This table gives the maximum atomic spin moments of 14 crystals that contain copper. The figures were calculated, using PBE within CP2K 2026.2. Bear in mind that the mean atomic mass is a property of the formula alone and not an output of the calculations.

```
crystal      structure  max. spin moment of an atom (μB)  mean atomic mass (u)
MgCd2Cu3O6        P3m1                              0.00                 44.65
NiCu2Te3         P-6m2                              0.16                 94.76
ZrCu         CsCl type                              0.40                 77.39
NiCu2Se3         P-6m2                              0.48                 70.45
CuWO4              P-1                              0.69                 51.90
GaInCuO4           R3m                              0.75                 44.58
MgCuW2O8            P2                              0.77                 48.63
CeCuAgGe2        I-4m2                              1.03                 91.36
CoCu2SiTe4       I-42m                              2.07                 90.56
Mn3Cu3Sn2        P-6m2                              2.97                 74.11
Mn3Cu3Sn2        P-3m1                              3.17                 74.11
Mn3Cu3Sn2         Amm2                              3.23                 74.11
Mn3CuAu2Sn2       Amm2                              3.77                107.47
MnCuO2          P4/mmm                              4.47                 37.62
```

Knowing the maximum atomic spin moment of a crystal here tells us little about its mean atomic mass. Of the crystals in the table, 5 contain manganese. Their maximum atomic spin moment averages 3.52 μB, against 0.71 μB for the others. The largest maximum atomic spin moment in the table belongs to MnCuO2, at 4.47 μB, and the smallest to MgCd2Cu3O6, at 0.00 μB.